Calculated change in volume per atom and distance to the site's neighbours of point defects in crystals that contain tantalum

For a first look at point defects in crystals that contain tantalum, the table shows the change in volume per atom and distance to the site's neighbours of 16 of them, as calculated with r2SCAN in the unnamed plane-wave code.

```json
[
  {"crystal": "Ta2O5", "crystal structure": "Pmmn", "defect": "12.5% Rh", "change in volume (%)": -0.736, "mean distance to neighbours (Å)": 1.95},
  {"crystal": "TaSi4C5", "crystal structure": "R3m", "defect": "N-doped, cell of 40 atoms", "change in volume (%)": -0.560, "mean distance to neighbours (Å)": 1.94},
  {"crystal": "TaNbN2", "crystal structure": "Cmc2_1", "defect": "Mo-doped, cell of 32 atoms", "change in volume (%)": -0.465, "mean distance to neighbours (Å)": 2.22},
  {"crystal": "TiTaSi2", "crystal structure": "P-6m2", "defect": "Mo-doped, cell of 36 atoms", "change in volume (%)": -0.390, "mean distance to neighbours (Å)": 2.78},
  {"crystal": "HfTa2C3", "crystal structure": "Immm", "defect": "N-doped, cell of 30 atoms", "change in volume (%)": -0.234, "mean distance to neighbours (Å)": 2.29},
  {"crystal": "Ta4As3P", "crystal structure": "C2", "defect": "Si-doped, cell of 32 atoms", "change in volume (%)": -0.154, "mean distance to neighbours (Å)": 2.59},
  {"crystal": "Ta2Mo2CN", "crystal structure": "I-4m2", "defect": "W-doped, cell of 30 atoms", "change in volume (%)": -0.005, "mean distance to neighbours (Å)": 2.15},
  {"crystal": "TaNbAl6", "crystal structure": "Cmmm", "defect": "Hf-doped, −0.75% biaxial strain in the (010) plane, cell of 32 atoms", "change in volume (%)": 0.532, "mean distance to neighbours (Å)": 2.83},
  {"crystal": "Ta4NbN5", "crystal structure": "P-6m2", "defect": "Zr-doped, cell of 40 atoms", "change in volume (%)": 0.641, "mean distance to neighbours (Å)": 2.28},
  {"crystal": "TiTa3C3", "crystal structure": "R3m", "defect": "Sc-doped, cell of 28 atoms", "change in volume (%)": 0.745, "mean distance to neighbours (Å)": 2.29},
  {"crystal": "LiTaO3", "crystal structure": "R3c", "defect": "Sc-doped, cell of 70 atoms", "change in volume (%)": 0.795, "mean distance to neighbours (Å)": 2.08},
  {"crystal": "Ta3NbC4", "crystal structure": "Cmmm", "defect": "Sn-doped, cell of 32 atoms", "change in volume (%)": 1.141, "mean distance to neighbours (Å)": 2.25},
  {"crystal": "Ti2Ta2Si3Ge", "crystal structure": "Pm", "defect": "In-doped, cell of 32 atoms", "change in volume (%)": 1.435, "mean distance to neighbours (Å)": 2.81},
  {"crystal": "TaGa2SbO8", "crystal structure": "Cmmm", "defect": "Sn-doped, cell of 48 atoms", "change in volume (%)": 1.711, "mean distance to neighbours (Å)": 2.05},
  {"crystal": "BaSrTa2O6", "crystal structure": "P4/mmm", "defect": "Cl-doped, cell of 40 atoms", "change in volume (%)": 2.767, "mean distance to neighbours (Å)": 2.34},
  {"crystal": "Li7TaO6", "crystal structure": "R3", "defect": "Zn-doped, cell of 28 atoms", "change in volume (%)": 4.480, "mean distance to neighbours (Å)": 2.15}
]
```

In this table, the change in volume per atom and the distance to the site's neighbours are not related in any clear way. The 3 crystals that contain titanium have a mean distance to the site's neighbours of 2.63 Å. For the others, the mean is 2.24 Å. The largest distance to the site's neighbours belongs to Hf-doped TaNbAl6 (2.83 Å), and the smallest to N-doped TaSi4C5 (1.94 Å).